The table below lists mean nearest-neighbour distance, work function and surface energy for 12 films with (111) faces, all calculated with PBEsol in GPAW 26.7.0.

\begin{tabular}{lrrrrr}
\hline
crystal & crystal structure & film & mean nearest-neighbour distance (Å) & work function (eV) & surface energy (J/m²) \\
\hline
ScIn3(111) & Cu3Au type & 5.1 Å & 2.99 & 3.85 & 0.85 \\
Al(111) & fcc & 7.0 Å & 2.83 & 3.98 & 0.93 \\
LiCd(111) & Fd-3m & 15.3 Å & 2.82 & 3.93 & 1.22 \\
Nb3Sn(111) & Cu3Au type & 4.8 Å & 2.75 & 4.63 & 1.81 \\
Al3Rh(111) & Cu3Au type & 4.4 Å & 2.68 & 4.74 & 1.02 \\
Nb(111) & bcc & 7.6 Å & 2.67 & 3.78 & 2.67 \\
Rh(111) & fcc & 6.5 Å & 2.64 & 5.19 & 2.36 \\
W(111) & bcc & 6.4 Å & 2.62 & 4.16 & 4.05 \\
Al2Au(111) & antifluorite & 10.4 Å & 2.58 & 4.27 & 1.22 \\
TaCo3(111) & Cu3Au type & 6.2 Å & 2.49 & 5.07 & 3.13 \\
Mn3Ge(111) & Cu3Au type & 6.2 Å & 2.48 & 4.76 & 2.13 \\
Ni(111) & fcc & 10.0 Å & 2.43 & 5.23 & 2.29 \\
\hline
\end{tabular}

Crystals with a larger work function mostly have a smaller mean nearest-neighbour distance, though not in every case. Not every crystal follows the trend. For Al(111) the work function is 3.98 eV, larger than the 3.78 eV of Nb(111), and still its mean nearest-neighbour distance (2.83 Å) is larger than that of Nb(111) (2.67 Å).